Calculated values of the ionisation energy, electron affinity and band gap are given below for 11 films with (11-20) faces. They were obtained with PBE, using GPAW. All calculations were performed on structures that had been relaxed with PBEsol beforehand.

```
crystal              crystal structure                    film  ionisation energy (eV)  electron affinity (eV)  band gap (eV)
AlGa2As2P(11-20)                  P3m1                   5.9 Å                   5.238                    4.94           0.30
CsBrF6(11-20)                      R-3                  11.9 Å                   8.206                    4.32           3.88
ZnHgSe2(11-20)                    P3m1                   6.2 Å                   5.662                    4.09           1.57
Ga2AsP(11-20)                     P3m1                   9.8 Å                   5.245                    3.85           1.40
GaP(11-20)                    wurtzite                   9.6 Å                   5.420                    3.78           1.64
Ga5In3Sb2N10(11-20)                  –  8 Å, Sb at the surface                   4.980                    3.58           1.40
GaAlN2(11-20)                     P3m1                   6.3 Å                   5.853                    3.54           2.31
MgZnO2(11-20)                     P3m1                   6.5 Å                   5.765                    3.50           2.27
Al2GaSb3(11-20)                   P3m1                   4.3 Å                   4.825                    3.47           1.35
Zn2SeS(11-20)                      R3m                   3.9 Å                   5.893                    2.96           2.93
MgBeO2(11-20)                     P3m1                   7.5 Å                   5.299                    1.87           3.43
```

Among the crystals listed, CsBrF6(11-20) has the highest ionisation energy, at 8.206 eV, whereas the lowest ionisation energy, 4.825 eV, belongs to Al2GaSb3(11-20). The band gap tends to be larger where the ionisation energy is higher. An exception is provided by MgZnO2(11-20) and MgBeO2(11-20). The ionisation energy is higher for MgZnO2(11-20), at 5.765 eV compared with 5.299 eV, yet the band gap of MgZnO2(11-20) is smaller, at 2.27 eV compared with 3.43 eV. The mean ionisation energy is 5.260 eV among the 6 crystals that contain gallium and 6.165 eV among the remaining ones.